Log entry, germanium-doped crystals: density of states near the Fermi level, distance to the site's neighbours and change in volume per atom

The table below lists the density of states near the Fermi level, distance to the site's neighbours and change in volume per atom of 6 germanium-doped crystals, all calculated with HSEsol in the unnamed code.

```
crystal   crystal structure                      defect  DOS within 0.4 eV of the Fermi level (states/eV per atom)  mean distance to neighbours (Å)  change in volume (%)
Ti5Sn3             P6_3/mcm  Ge-doped, cell of 32 atoms                                                       0.49                             2.79                  -1.2
TiAl3            Cu3Au type  Ge-doped, cell of 32 atoms                                                       0.44                             2.78                  -0.1
ScInPdPt              F-43m  Ge-doped, cell of 32 atoms                                                       0.37                             2.71                  -1.0
Ca2In8Ag             P4/mmm  Ge-doped, cell of 44 atoms                                                       0.36                             3.24                  -0.5
Zr5Si3             P6_3/mcm  Ge-doped, cell of 48 atoms                                                       0.36                             2.92                   0.1
BaCu6As2             P4/mmm  Ge-doped, cell of 36 atoms                                                       0.20                             2.43                   0.2
```

If you sort by density of states near the Fermi level, you will see the change in volume per atom fall as the density of states near the Fermi level rises for most of the crystals, though not for every one. An exception to watch for is Ge-doped TiAl3. Its density of states near the Fermi level of 0.44 states/eV per atom is above the 0.37 states/eV per atom of Ge-doped ScInPdPt, and still its change in volume per atom (-0.1 %) is larger than that of Ge-doped ScInPdPt (-1.0 %). The highest density of states near the Fermi level belongs to Ge-doped Ti5Sn3, with 0.49 states/eV per atom, and the lowest density of states near the Fermi level to Ge-doped BaCu6As2, with 0.20 states/eV per atom.